### Maximum shift of a host atom, defect formation energy and outward shift of the neighbours for a set of indium vacancies

The following table gives the calculated maximum shift of a host atom, defect formation energy and outward shift of the neighbours for each of 18 indium vacancies. All values were obtained with PBEsol in VASP.

```json
[
  {"crystal": "GaInN2", "crystal structure": "P3m1", "defect": "In vacancy (site 1 of 2), +2.4% biaxial strain in the (0001) plane, cell of 31 atoms", "max. shift of a host atom (Å)": 0.2, "defect formation energy (eV)": 6.2, "mean outward shift of neighbours (Å)": 0.150},
  {"crystal": "Ga2In5P7", "crystal structure": "Imm2", "defect": "In vacancy (site 3 of 3), cell of 27 atoms", "max. shift of a host atom (Å)": 0.8, "defect formation energy (eV)": 3.8, "mean outward shift of neighbours (Å)": -0.473},
  {"crystal": "In2SiGeO7", "crystal structure": "Cm", "defect": "In vacancy, cell of 32 atoms", "max. shift of a host atom (Å)": 0.7, "defect formation energy (eV)": 9.6, "mean outward shift of neighbours (Å)": 0.322},
  {"crystal": "In2Au2BiSb", "crystal structure": "P-4m2", "defect": "In vacancy (site 2 of 2), cell of 23 atoms", "max. shift of a host atom (Å)": 0.2, "defect formation energy (eV)": 1.1, "mean outward shift of neighbours (Å)": 0.050},
  {"crystal": "InSb", "crystal structure": "Cmcm", "defect": "In vacancy (site 2 of 2), cell of 23 atoms", "max. shift of a host atom (Å)": 3.0, "defect formation energy (eV)": 0.7, "mean outward shift of neighbours (Å)": -0.033},
  {"crystal": "In4Sb3As", "crystal structure": "P-43m", "defect": "In vacancy, cell of 31 atoms", "max. shift of a host atom (Å)": 0.5, "defect formation energy (eV)": 2.4, "mean outward shift of neighbours (Å)": -0.463},
  {"crystal": "Zr2InC", "crystal structure": "P6_3/mmc", "defect": "In vacancy, cell of 31 atoms", "max. shift of a host atom (Å)": 0.0, "defect formation energy (eV)": 2.7, "mean outward shift of neighbours (Å)": -0.003},
  {"crystal": "AlGaIn2N4", "crystal structure": "Pc", "defect": "In vacancy (site 2 of 2), cell of 31 atoms", "max. shift of a host atom (Å)": 0.8, "defect formation energy (eV)": 5.0, "mean outward shift of neighbours (Å)": 0.439},
  {"crystal": "In3Au2Sn", "crystal structure": "R3m", "defect": "In vacancy (site 3 of 3), cell of 23 atoms", "max. shift of a host atom (Å)": 0.1, "defect formation energy (eV)": 0.9, "mean outward shift of neighbours (Å)": 0.037},
  {"crystal": "YInO3", "crystal structure": "R32", "defect": "In vacancy, cell of 29 atoms", "max. shift of a host atom (Å)": 0.4, "defect formation energy (eV)": 8.7, "mean outward shift of neighbours (Å)": 0.334},
  {"crystal": "Al5InN6", "crystal structure": "P3m1", "defect": "In vacancy, cell of 47 atoms", "max. shift of a host atom (Å)": 0.2, "defect formation energy (eV)": 5.3, "mean outward shift of neighbours (Å)": 0.055},
  {"crystal": "AlIn3O6", "crystal structure": "R3", "defect": "In vacancy (site 3 of 3), cell of 39 atoms", "max. shift of a host atom (Å)": 0.3, "defect formation energy (eV)": 8.0, "mean outward shift of neighbours (Å)": 0.135},
  {"crystal": "InTlS2", "crystal structure": "R-3m", "defect": "In vacancy, cell of 27 atoms", "max. shift of a host atom (Å)": 0.2, "defect formation energy (eV)": 4.2, "mean outward shift of neighbours (Å)": 0.186},
  {"crystal": "InAg3", "crystal structure": "Cu3Au type", "defect": "In vacancy, cell of 31 atoms", "max. shift of a host atom (Å)": 0.1, "defect formation energy (eV)": 1.0, "mean outward shift of neighbours (Å)": -0.053},
  {"crystal": "ScInN2", "crystal structure": "P2/m", "defect": "In vacancy (site 1 of 2), cell of 23 atoms", "max. shift of a host atom (Å)": 0.1, "defect formation energy (eV)": 4.8, "mean outward shift of neighbours (Å)": 0.094},
  {"crystal": "Mg3In", "crystal structure": "Cu3Au type", "defect": "In vacancy, cell of 31 atoms", "max. shift of a host atom (Å)": 0.0, "defect formation energy (eV)": 1.5, "mean outward shift of neighbours (Å)": -0.009},
  {"crystal": "YSc2InN4", "crystal structure": "P2/m", "defect": "In vacancy, cell of 31 atoms", "max. shift of a host atom (Å)": 0.1, "defect formation energy (eV)": 4.8, "mean outward shift of neighbours (Å)": 0.114},
  {"crystal": "TaInO4", "crystal structure": "P2/c", "defect": "In vacancy, cell of 23 atoms", "max. shift of a host atom (Å)": 0.3, "defect formation energy (eV)": 9.5, "mean outward shift of neighbours (Å)": 0.065}
]
```

The outward shift of the neighbours is largest for the In vacancy in AlGaIn2N4, which reaches 0.439 Å, and smallest for the In vacancy in Ga2In5P7, which has -0.473 Å. A larger outward shift of the neighbours is generally accompanied by a higher defect formation energy in this table.

Consider, as a counterexample, the In vacancy in In3Au2Sn and the In vacancy in Ga2In5P7. The outward shift of the neighbours is 0.037 Å for the In vacancy in In3Au2Sn and -0.473 Å for the In vacancy in Ga2In5P7, whereas the defect formation energy is 0.9 eV and 3.8 eV, so the defect formation energy of the In vacancy in In3Au2Sn is lower despite its larger outward shift of the neighbours. The In vacancy in AlGaIn2N4 and the In vacancy in TaInO4 provide another counterexample. With 0.439 Å against 0.065 Å, the In vacancy in AlGaIn2N4 has the larger outward shift of the neighbours of the two, but its defect formation energy, 5.0 eV, is lower than the value of 9.5 eV for the In vacancy in TaInO4. If we separate the 3 crystals that contain antimony from the rest, we find a mean outward shift of the neighbours of -0.149 Å for them and of 0.093 Å for the others. We treat the defects as neutral and give their energies for the exchange of atoms with the pure elements.